For 10 crystals of space group I-42m that contain sulfur I calculated the density, lattice parameter a and formation energy with LDA, using VASP, and collected the results below. Mean atomic mass is listed for reference. It follows from the formula. Measured volumes are usually a little larger than those from LDA, so measured densities tend to be a bit lower.

```
crystal    density (g/cm³)   a (Å)  formation energy (eV/atom)  mean atomic mass (u)
ZrZnCu2S4            4.535  5.3846                     -0.8801                  51.5
Zn2AlAgS4            4.212  5.4179                     -0.8606                  49.2
Zn2GeS4              3.950  5.3051                     -0.6845                  47.4
Cu2ZnSnS4            4.813  5.3302                     -0.5660                  54.9
GaIn3S4              5.040  7.5617                     -0.5510                  67.8
NaAg2PS4             3.948  5.9704                     -0.4994                  49.7
ZnCu2PbS4            5.587  5.4157                     -0.4582                  66.0
NaAg2SbS4            4.279  6.0673                     -0.3819                  61.1
NaAg2AsS4            4.154  6.0292                     -0.3725                  55.2
NaAg2BiS4            4.879  6.1291                     -0.2890                  72.0
```

There is a rough trend. A larger lattice parameter a usually comes with a higher mean atomic mass. Zn2AlAgS4 and Cu2ZnSnS4 go against this. Zn2AlAgS4 has the larger lattice parameter a of the two (5.4179 Å against 5.3302 Å), yet its mean atomic mass is lower: 49.2 u against 54.9 u.